Results for films that contain niobium: surface energy and work function

For 15 films that contain niobium, we calculated the surface energy and work function with PBEsol, using VASP. The results are collected in the following table.

| crystal | crystal structure | film | surface energy (J/m²) | work function (eV) |
|---|---|---|---|---|
| NbVSe4(100) | Cmmm | 17.3 Å | 0.41 | 5.008 |
| NbSi2(0001) | P6_222 | 4.4 Å | 2.37 | 4.402 |
| ZrTi2NbN4(11-20) | R3m | 4.6 Å | 2.84 | 3.363 |
| NbCoPb(110) | half-Heusler | 6.3 Å | 2.05 | 4.330 |
| NbMo2(10-10) | P-3m1 | 11.6 Å | 3.20 | 4.062 |
| YNbPd(110) | I4mm | 11.4 Å | 1.41 | 3.595 |
| NbSi2C3(11-20) | P3m1 | 4.7 Å | 2.26 | 4.446 |
| Hf5NbN6(100) | C2/m | 4.7 Å | 3.06 | 3.742 |
| TaNbP2(100) | Imm2 | 5.0 Å | 3.03 | 4.582 |
| TiNb3Al2Ru6(10-10) | P-3m1 | 3.8 Å | 2.94 | 4.298 |
| TaNbC2(11-20) | P-6m2 | 7.6 Å | 2.74 | 3.883 |
| TiNbSi4(010) | Amm2 | 5.3 Å | 2.19 | 4.603 |
| NbCd3(111) | Cu3Au type | 9.8 Å | 1.49 | 4.171 |
| NbP(100) | I4_1md | 10.0 Å | 2.96 | 4.614 |
| TaNb2Ru9(0001) | P-3m1 | 20.0 Å | 2.59 | 4.793 |

Looking at the surface energy column, the values range from 0.41 J/m² for NbVSe4(100) up to 3.20 J/m² for NbMo2(10-10). In this table, the work function and the surface energy show no clear relation.